Below are 11 crystals that contain nickel with their density of states near the Fermi level and maximum atomic spin moment. All values were calculated in FLEUR MaX-R8.1 at the PBEsol level. Structures were relaxed beforehand with LDA.

| crystal | structure | DOS within 0.2 eV of the Fermi level (states/eV per atom) | max. spin moment of an atom (μB) |
|---|---|---|---|
| Co4Ni3Cu | Pmmm | 1.1 | 1.69 |
| MnFe2Ni | P4/mmm | 1.7 | 0.00 |
| TiFeNiRe | P4mm | 1.2 | 1.48 |
| FeNiPt2 | P4/mmm | 0.8 | 3.07 |
| MnZn2Ni | P4/mmm | 0.6 | 2.61 |
| Ni6Pt | C2/m | 1.6 | 0.69 |
| CoNi4Pt2Ru | Pmmm | 1.5 | 1.70 |
| CoNi2Cu | Cmmm | 1.2 | 1.61 |
| VNiSi | half-Heusler | 1.3 | 0.64 |
| Ni2CuRh | Cmmm | 1.5 | 0.18 |
| CoNiCu2 | P4mm | 0.7 | 1.57 |

Of all entries, MnFe2Ni shows the highest density of states near the Fermi level (1.7 states/eV per atom) and MnZn2Ni the lowest (0.6 states/eV per atom). There is a general tendency here for a larger maximum atomic spin moment to go with a lower density of states near the Fermi level. CoNi4Pt2Ru goes against this: its maximum atomic spin moment is larger than that of TiFeNiRe (1.70 μB against 1.48 μB), yet its density of states near the Fermi level of 1.5 states/eV per atom is higher than the 1.2 states/eV per atom of TiFeNiRe.